### Maximum shift of a host atom and defect formation energy of point defects in crystals that contain magnesium

The table below gives the maximum shift of a host atom and defect formation energy of 9 point defects in crystals that contain magnesium. All values were obtained from PET-OMat-S calculations carried out in UPET 0.3.1.

| crystal | crystal structure | defect | max. shift of a host atom (Å) | defect formation energy (eV) |
|---|---|---|---|---|
| Mg2SiGeO6 | R3 | Mg vacancy (site 2 of 2), cell of 39 atoms | 0.144 | 8.140 |
| MgSc | R-3m | Mg interstitial, cell of 33 atoms | 0.681 | 1.840 |
| MgCdHgSe3 | P3m1 | Mg vacancy, cell of 23 atoms | 0.184 | 4.470 |
| MgCuSn | half-Heusler | Cu vacancy, cell of 23 atoms | 0.163 | 0.806 |
| Mg2Cu3Au | R-3m | Au-on-Cu antisite, −0.75% biaxial strain in the (0001) plane, cell of 24 atoms | 0.117 | -0.280 |
| MgCuBi | half-Heusler | Bi vacancy, cell of 23 atoms | 0.149 | 2.036 |
| Mg3MnTe4 | P-4m2 | Mn vacancy, cell of 31 atoms | 0.126 | 1.361 |
| MgNi3C | Pm-3m | Ni-on-Mg antisite, cell of 35 atoms | 0.085 | 1.751 |
| MgCO3 | R-3c | Li interstitial, cell of 41 atoms | 0.298 | 0.492 |

For the crystals in the table, the defect formation energy and the maximum shift of a host atom appear to be unrelated. Of the crystals considered, the Mg vacancy in Mg2SiGeO6 has the highest defect formation energy, at 8.140 eV, whereas the Au-on-Cu antisite in Mg2Cu3Au, at -0.280 eV, has the lowest.

Defect energies refer to neutral defects and to atoms exchanged with the pure elements.